The table below lists the volume per atom and density of states near the Fermi level of 16 crystals that contain carbon, which I calculated with PBEsol in VASP 6.6.1.

\begin{tabular}{lrr}
\hline
crystal & volume per atom (Å³) & DOS within 0.2 eV of the Fermi level (states/eV per atom) \\
\hline
Pb3C (P-4m2) & 26.9 & 0.52 \\
GeSn4C (P3m1) & 26.5 & 0.39 \\
KIn2TlC2 (P-6m2) & 21.2 & 0.20 \\
Hf6CO (P312) & 17.2 & 0.43 \\
NdBC (I4mm) & 15.4 & 2.33 \\
Si2GeSnC2 (Cm) & 15.1 & 0.12 \\
HfTiC (Cmmm) & 14.4 & 0.59 \\
RbC8 (P6/mmm) & 13.3 & 0.24 \\
Zr2SiC3 (Cm) & 12.0 & 0.41 \\
Sc3RhC4 (Immm) & 11.4 & 0.35 \\
ZrWC2 (R-3m) & 11.3 & 0.29 \\
NbSi4C5 (I-4m2) & 11.1 & 0.29 \\
HfW2C3 (P-3m1) & 10.8 & 0.44 \\
ScFeBC (P4mm) & 10.6 & 0.60 \\
TiTaWC3 (Imm2) & 10.3 & 0.34 \\
ZrC2 (P6/mmm) & 9.4 & 0.29 \\
\hline
\end{tabular}

Of all entries, Pb3C shows the largest volume per atom (26.9 Å³), while ZrC2 shows the smallest volume per atom (9.4 Å³). Comparing density of states near the Fermi level with volume per atom across these crystals gives no recognisable trend. A close match in volume per atom does not mean a close match in density of states near the Fermi level. NdBC (15.4 Å³) and Si2GeSnC2 (15.1 Å³) show this, with densities of states near the Fermi level of 2.33 states/eV per atom and 0.12 states/eV per atom. I split the table into the 3 crystals that contain tungsten and the remainder. The mean volume per atom is 10.8 Å³ in the first group and 15.7 Å³ in the second.